The table below lists the bulk modulus, Poisson's ratio, longitudinal speed of sound and Debye temperature of 19 crystals that contain phosphorus, all calculated with PET-OMAD-S in UPET.

```
crystal,structure,bulk modulus (GPa),Poisson's ratio,longitudinal speed of sound (km/s),elastic Debye temperature (K)
Mg3Sb2As2P2,P-42m,49,0.45,3.918,140
GaBiSbP,Pmm2,42,0.35,3.011,162
Al5As2PN2,R3m,93,0.34,6.382,410
CuPN2,I-42d,218,0.31,8.033,668
MgGeAsP,I2_12_12_1,60,0.30,5.128,317
GaIn4Sb3P2,Cm,50,0.30,3.854,221
GaInSbP,Pmm2,56,0.30,4.137,245
In3SbAsP,Cm,52,0.30,3.942,228
Al2In2SbAsP2,Pm,61,0.30,4.743,288
AlIn2P3,P3m1,70,0.30,5.293,330
AlIn4As3P2,C2,61,0.30,4.460,270
In2PBr,Pmn2_1,28,0.29,2.937,179
GaInAsP,Pmm2,64,0.29,4.613,291
Sc4Sb2AsP,P2/m,82,0.27,5.239,349
Ga3InB2P6,P3m1,91,0.27,6.161,437
Ga3SbP2,I-4m2,66,0.27,4.858,320
Zn3CdP8,C222,58,0.26,4.996,354
K4Ag2AsP,C2/m,22,0.26,3.317,207
Mg2Be4PN3,Cm,130,0.24,9.336,853
```

Of all the crystals here, K4Ag2AsP has the lowest bulk modulus, 22 GPa, and CuPN2 the highest, 218 GPa. As a rule, though with exceptions, the longitudinal speed of sound is higher where the bulk modulus is higher. This does not hold for GaInAsP and MgGeAsP, though: the bulk modulus of GaInAsP is higher (64 GPa compared with 60 GPa), yet its longitudinal speed of sound is lower than that of MgGeAsP (4.613 km/s compared with 5.128 km/s). Mean bulk modulus: 147 GPa for the 3 crystals that contain nitrogen, 57 GPa for all others.